## Computed volume per atom and density of states near the Fermi level across crystals that contain germanium

For this table we calculated the volume per atom and density of states near the Fermi level of 10 crystals that contain germanium, using revPBE as implemented in SIESTA.

| crystal | structure | volume per atom (Å³) | DOS within 0.2 eV of the Fermi level (states/eV per atom) |
|---|---|---|---|
| Nb2Ge3C5 | R3m | 13.6 | 0.362 |
| MoGe | WC type | 16.4 | 0.415 |
| TiTaGe4 | F222 | 16.9 | 0.356 |
| Co3PdSi2Ge2 | Pm | 13.6 | 0.481 |
| TiVGe4 | F222 | 16.1 | 0.483 |
| Pd2Ge | P6_3/mmc | 15.8 | 0.570 |
| Ni2AuGe | Heusler | 13.8 | 0.701 |
| CoNiSiGe | Pmn2_1 | 12.9 | 0.412 |
| Ca2CdGe | Fmmm | 26.8 | 0.339 |
| ScRuGe2 | Heusler | 16.6 | 0.592 |

Among the crystals in the table, Ni2AuGe has the highest density of states near the Fermi level at 0.701 states/eV per atom, and Ca2CdGe has the lowest at 0.339 states/eV per atom. For these crystals, density of states near the Fermi level and volume per atom vary largely independently of each other.

Measured volumes are usually a little smaller than those from revPBE, so measured densities are usually a little higher.